### Mean nearest-neighbour distance and lattice parameter c in a set of crystals of space group R3 that contain germanium

For 6 crystals of space group R3 that contain germanium, the mean nearest-neighbour distance and lattice parameter c were calculated with vdW-DF-C09, using SIESTA 5.4.2, and the results are collected in the following table.

<table>
<tr><th>crystal</th><th>mean nearest-neighbour distance (Å)</th><th>c (Å)</th></tr>
<tr><td>Ti4Si3Ge</td><td>2.60</td><td>9.02</td></tr>
<tr><td>Ir4Si3Ge</td><td>2.49</td><td>8.36</td></tr>
<tr><td>Ru4Si3Ge</td><td>2.41</td><td>8.31</td></tr>
<tr><td>Ni4Si3Ge</td><td>2.38</td><td>7.97</td></tr>
<tr><td>Ge3Sn3N8</td><td>1.94</td><td>6.27</td></tr>
<tr><td>Hf3Ge3N8</td><td>1.91</td><td>6.40</td></tr>
</table>

On the whole, the crystals with the larger lattice parameter c are also those with the larger mean nearest-neighbour distance. Hf3Ge3N8 and Ge3Sn3N8 form an exception: with lattice parameter c values of 6.40 Å and 6.27 Å, the mean nearest-neighbour distance of Hf3Ge3N8 (1.91 Å) is smaller than that of Ge3Sn3N8 (1.94 Å). Of the crystals listed, Ti4Si3Ge has the largest mean nearest-neighbour distance, 2.60 Å, and Hf3Ge3N8 the smallest, 1.91 Å.